### The Poisson's ratio, transverse speed of sound, Young's modulus and formation energy of crystals of space group P-4m2

Calculations with r2SCAN, carried out in the unnamed code, give the Poisson's ratio, transverse speed of sound, Young's modulus and formation energy of the 10 crystals of space group P-4m2 listed below.

```
crystal    Poisson's ratio  transverse speed of sound (km/s)  Young's modulus (GPa)  formation energy (eV/atom)
Al2AsP               0.257                              3.97                    121                       -0.68
NbV5Ni2              0.299                              3.63                    251                       -0.12
GaAlAs2              0.242                              3.21                    115                       -0.54
In2PN                0.318                              2.63                    103                       -0.07
Zn2SeO               0.341                              2.44                     92                       -1.11
Th2AsPTe2            0.292                              2.12                     97                       -1.35
ZnCdO2               0.407                              2.00                     71                       -1.37
Cd2SeO               0.398                              1.59                     44                       -0.91
CdHgTeS              0.386                              1.36                     33                       -0.42
InAuSb2              0.427                              1.06                     23                        0.01
```

- Comparing formation energy with Poisson's ratio across the table reveals no clear pattern.
- Th2AsPTe2 and ZnCdO2 have nearly the same formation energy, -1.35 eV/atom and -1.37 eV/atom, but clearly different Poisson's ratio, 0.292 and 0.407.
- Of all the entries, InAuSb2 reaches the highest formation energy and ZnCdO2 the lowest formation energy, at 0.01 eV/atom and -1.37 eV/atom respectively.